**Calculated lattice parameter c, density, volume per atom and band gap for crystals with the rutile structure**

The table holds calculated lattice parameter c, density, volume per atom and band gap. It covers 7 crystals with the rutile structure. The calculations used vdW-DF-cx in SIESTA.

| crystal | c (Å) | density (g/cm³) | volume per atom (Å³) | band gap (eV) |
|---|---|---|---|---|
| PtO2 | 3.230 | 11.44 | 10.99 | 0.0 |
| IrO2 | 3.173 | 11.71 | 10.60 | 0.0 |
| Ti2N | 3.019 | 4.98 | 12.20 | 0.0 |
| SnO2 | 3.278 | 6.57 | 12.69 | 0.2 |
| GeO2 | 2.939 | 5.93 | 9.77 | 0.8 |
| TiO2 | 2.957 | 4.23 | 10.45 | 1.8 |
| HfO2 | 3.222 | 9.32 | 12.50 | 3.8 |

The volume per atom is largest for SnO2, 12.69 Å³, and smallest for GeO2, 9.77 Å³. The volume per atom and the lattice parameter c tend to rise together. A larger volume per atom usually comes with a larger lattice parameter c. Compare Ti2N and PtO2. The volume per atom of Ti2N is larger: 12.20 Å³ against 10.99 Å³. But its lattice parameter c is smaller: 3.019 Å against 3.230 Å.